**Point defects in crystals that contain lutetium: maximum shift of a host atom, outward shift of the neighbours and maximum atomic spin moment**

For 9 point defects in crystals that contain lutetium, the maximum shift of a host atom, outward shift of the neighbours and maximum atomic spin moment were calculated with PBEsol in VASP and are given in the table.

| crystal | crystal structure | defect | max. shift of a host atom (Å) | mean outward shift of neighbours (Å) | max. spin moment of an atom (μB) |
|---|---|---|---|---|---|
| LaLuTa2O8 | C2 | La-on-Ta antisite (site 1 of 2), cell of 24 atoms | 0.53 | 0.38 | 0.4 |
| KLuF4 | R-3m | K-on-Lu antisite, cell of 24 atoms | 0.33 | 0.28 | 0.3 |
| La2LuY3O9 | P3m1 | Y vacancy (site 3 of 3), cell of 44 atoms | 0.79 | 0.26 | 0.2 |
| LuNbO4 | P2/c | Nb vacancy, cell of 23 atoms | 0.29 | 0.21 | 0.8 |
| LuTaO4 | P2/c | Ta vacancy, cell of 23 atoms | 0.31 | 0.19 | 0.9 |
| LuAlO3 | R3c | Al vacancy, cell of 39 atoms | 0.41 | 0.12 | 0.4 |
| Lu2MnS4 | spinel | Lu vacancy, cell of 27 atoms | 0.16 | 0.11 | 4.1 |
| LuPO4 | I4_1/amd | Lu vacancy, cell of 35 atoms | 0.09 | 0.07 | 0.3 |
| Lu2YF9 | P-3m1 | F vacancy (site 1 of 5), cell of 35 atoms | 0.10 | -0.06 | 0.2 |

Outward shift of the neighbours and maximum shift of a host atom tend to rise together in this table. The tendency fails for the Nb vacancy in LuNbO4 and the Al vacancy in LuAlO3. Although the Nb vacancy in LuNbO4 has the larger outward shift of the neighbours (0.21 Å against 0.12 Å), its maximum shift of a host atom is smaller (0.29 Å against 0.41 Å).